Here you find 11 sheets that contain sulfur with their ionisation energy and electron affinity, each calculated with rSCAN in VASP. The structures come from an earlier relaxation with PBE+D3(BJ), not with the method used here.

| crystal | form | ionisation energy (eV) | electron affinity (eV) |
|---|---|---|---|
| SnS2 | 3 layers | 7.029 | 5.41 |
| ZrSnS4 | single layer | 6.917 | 6.33 |
| ZrS2 | turned 180°, S over Zr | 6.763 | 5.43 |
| Zr2Hf3S10 | 2 layers | 6.718 | 5.36 |
| GaS | single layer | 6.625 | 3.76 |
| Sn2Se3S | 2 layers | 6.349 | 5.36 |
| PtSnS4 | 3 layers | 6.343 | 5.25 |
| GaInSeS | single layer | 6.171 | 4.41 |
| MoS2 | 2 layers | 5.662 | 4.34 |
| WS2 | 3 layers | 5.378 | 4.13 |
| WSeS | 2 layers | 4.715 | 3.53 |

- Of all entries, ZrSnS4 shows the largest electron affinity (6.33 eV) and WSeS the smallest (3.53 eV).
- You can see a tendency for the electron affinity to be larger where the ionisation energy is higher.
- GaS does not fit this tendency: its ionisation energy is higher than that of GaInSeS (6.625 eV against 6.171 eV), yet its electron affinity is smaller, 3.76 eV against 4.41 eV.
- If you average the electron affinity over the 3 crystals that contain zirconium, you get 5.71 eV. For the remaining crystals you get 4.52 eV.